## Density and volume per atom of crystals of space group Cmmm that contain nitrogen

The values in this table are density and volume per atom for 9 crystals of space group Cmmm that contain nitrogen, calculated in the unnamed code at the PBE level. The mean atomic mass is listed for reference. It is fixed by the formula rather than computed.

```
crystal  density (g/cm³)  volume per atom (Å³)  mean atomic mass (u)
MgSi2N2              2.4                 14.76                    22
Al5GaN6              4.6                  8.66                    24
ZrZnN                6.6                 14.35                    57
ZnSn2N2              4.4                 24.90                    66
Hf3AlN4             11.6                 11.06                    77
La3N2                5.7                 26.02                    89
HfN                  9.8                 16.26                    96
TaN                 13.8                 11.71                    97
Hg3IrN2             10.2                 22.34                   137
```

Crystals with a higher mean atomic mass tend to have a higher density as well, though this is a tendency rather than a strict rule. An example that does not fit is HfN against Hf3AlN4: 96 u against 77 u in mean atomic mass, but 9.8 g/cm³ against 11.6 g/cm³ in density, so the density of HfN is lower. HfN ends up less dense even though its atoms weigh more on average. They are simply spread out more, with a volume per atom of 16.26 Å³ against 11.06 Å³ for Hf3AlN4. Because density is mean atomic mass over volume per atom, this is enough to put HfN below Hf3AlN4. TaN has the highest density, at 13.8 g/cm³, while MgSi2N2 has the lowest, at 2.4 g/cm³.

Keep in mind that volumes from PBE tend to be slightly larger than measured, which makes the densities slightly too low.